Below are 7 crystals of space group Cmmm with their formation energy and mean nearest-neighbour distance, calculated with PBE using GPAW.

| crystal | formation energy (eV/atom) | mean nearest-neighbour distance (Å) |
|---|---|---|
| HfTiN | −1.2453 | 2.1434 |
| ZrHfN | −1.2355 | 2.2506 |
| Sc2AlInN4 | −1.0542 | 2.1820 |
| MgZnTe2 | −0.6221 | 2.7094 |
| CeNi4Si | −0.5847 | 2.4659 |
| ZrGa2 | −0.5805 | 2.7875 |
| Zr2Ag | 0.0390 | 3.0258 |

Of all entries, Zr2Ag has the largest mean nearest-neighbour distance (3.0258 Å) and HfTiN the smallest mean nearest-neighbour distance (2.1434 Å). As a rule, a larger mean nearest-neighbour distance comes with a higher formation energy here, with some exceptions. Compare ZrHfN and Sc2AlInN4. The mean nearest-neighbour distance is 2.2506 Å for ZrHfN and 2.1820 Å for Sc2AlInN4, so ZrHfN has the larger mean nearest-neighbour distance. Still, its formation energy of −1.2355 eV/atom is lower than the −1.0542 eV/atom of Sc2AlInN4.